Calculated outward shift of the neighbours, maximum shift of a host atom and defect formation energy of point defects in crystals that contain phosphorus

The table lists the outward shift of the neighbours, maximum shift of a host atom and defect formation energy of 10 point defects in crystals that contain phosphorus, calculated with SevenNet-0 in SevenNet 0.13.0.

```
crystal      crystal structure                                             defect  mean outward shift of neighbours (Å)  max. shift of a host atom (Å)  defect formation energy (eV)
CaFe2AsP                  I4mm                        P vacancy, cell of 24 atoms                                   0.0                          0.079                           3.4
Ga2AsP                    P3m1   P-on-As antisite (site 1 of 3), cell of 36 atoms                                  -0.1                          0.081                          -0.2
Ga2In4As3P3                 Cm  Ga-on-In antisite (site 3 of 4), cell of 36 atoms                                  -0.1                          0.142                          -0.3
Na3InP2O8                 C2/m         Na vacancy (6-fold site), cell of 41 atoms                                   0.1                          0.266                           4.0
Al2GaAs2P                 P3m1                       Ga vacancy, cell of 23 atoms                                  -0.3                          0.283                           2.3
Al5GaP6                     Cm         Al vacancy (site 3 of 5), cell of 35 atoms                                  -0.3                          0.300                           3.3
AlGa2In2P5                 R3m          P vacancy (site 4 of 5), cell of 29 atoms                                  -0.3                          0.390                           1.4
GaInP2                   P-4m2                       In vacancy, cell of 31 atoms                                  -0.4                          0.391                           2.7
In2AsP                   P-4m2                       As vacancy, cell of 31 atoms                                  -0.5                          0.472                           1.6
In4SbAs2P                 Pmm2                       Sb vacancy, cell of 31 atoms                                  -0.5                          0.624                           1.3
```

The outward shift of the neighbours mostly falls as the maximum shift of a host atom rises, being smaller in crystals whose maximum shift of a host atom is larger. Against this, the Na vacancy in Na3InP2O8 has a larger maximum shift of a host atom than the P-on-As antisite in Ga2AsP (0.266 Å against 0.081 Å) but a larger outward shift of the neighbours (0.1 Å against -0.1 Å). All defects are neutral. Their energies are for atoms exchanged with the pure elements.